**Calculated formation energy and lattice parameter a for a set of crystals of space group R3m that contain nitrogen**

This screening covered 6 crystals of space group R3m that contain nitrogen. Their formation energy and lattice parameter a were computed with PBE+D4 in CP2K and are collected in the table. Unlike the other columns, the mean atomic mass comes from the formula alone, not from the calculations.

```
crystal     mean atomic mass (u)  formation energy (eV/atom)  a (Å)
ZnSiN2                      30.4                     −0.6338   3.06
MgSiN2                      20.1                     −0.9162   3.09
GaIn6As5N2                  82.9                      0.0148   4.06
CdSiN2                      42.1                     −0.2127   3.14
Hg2BrN                     123.8                      0.3827   3.92
AlGaSbN                     58.1                     −0.1303   3.15
```

The lattice parameter a ranges from 3.06 Å for ZnSiN2 to 4.06 Å for GaIn6As5N2. There is a general trend for the formation energy and the lattice parameter a to rise together, although it does not hold for every crystal. Compare ZnSiN2 and MgSiN2. The formation energy of ZnSiN2 (−0.6338 eV/atom) is higher than that of MgSiN2 (−0.9162 eV/atom), but the lattice parameter a of ZnSiN2 (3.06 Å) is smaller than that of MgSiN2 (3.09 Å). The 3 crystals that contain silicon have a mean lattice parameter a of 3.10 Å, compared with 3.71 Å for the rest.